# A survey of density and reflectance at 589 nm in crystals of space group Pmm2

The table below lists the density and reflectance at 589 nm of 9 crystals of space group Pmm2, all calculated with PBEsol in VASP 6.6.1.

| crystal | density (g/cm³) | reflectance at 589 nm (%) |
|---|---|---|
| TiAlRu6 | 10.37 | 67.48 |
| TiAlAg6 | 9.22 | 65.82 |
| TiAlNi6 | 7.95 | 60.99 |
| TiAlCu6 | 7.75 | 54.63 |
| ZnIn2SnSb4 | 5.68 | 41.81 |
| GaBSbAs | 5.67 | 41.94 |
| GaInSbAs | 5.57 | 40.25 |
| AlGaSbAs | 4.72 | 40.57 |
| AlGaTeS2 | 3.83 | 26.02 |

The reflectance at 589 nm is highest for TiAlRu6 (67.48 %) and lowest for AlGaTeS2 (26.02 %). Crystals with a higher density mostly show a higher reflectance at 589 nm too, even if a few do not follow this pattern. Compare ZnIn2SnSb4 with GaBSbAs. Although ZnIn2SnSb4 has the higher density (5.68 g/cm³ versus 5.67 g/cm³), its reflectance at 589 nm of 41.81 % is lower than that of GaBSbAs, which is 41.94 %. Averaged over the 4 crystals that contain titanium, the reflectance at 589 nm is 62.23 %, compared with 38.12 % for the remaining ones.